**Band gaps of crystals that contain chlorine**

For 6 crystals that contain chlorine, the band gaps given here were computed with WC, using FLEUR. The crystal structures used here had been relaxed beforehand with PBE. The column of mean atomic masses is derived from the formulas and is independent of the calculations.

```
crystal	structure	mean atomic mass (u)	band gap (eV)
K2PbPCl	Cmmm	70	0.0
ZrBrCl	P4/nmm	69	0.0
Ti2NCl	P-6m2	36	0.0
AgCl	zinc blende	72	1.2
Tl3SbCl6	Fm-3m	95	1.4
Cs2HfCl6	Fm-3m	73	4.2
```

As a rule, though with exceptions, a crystal whose band gap is larger also has a higher mean atomic mass. Not every pair follows it, however. For Cs2HfCl6 the band gap is 4.2 eV and for Tl3SbCl6 it is 1.4 eV, so Cs2HfCl6 has the larger band gap, but its mean atomic mass of 73 u is lower than the 95 u found for Tl3SbCl6.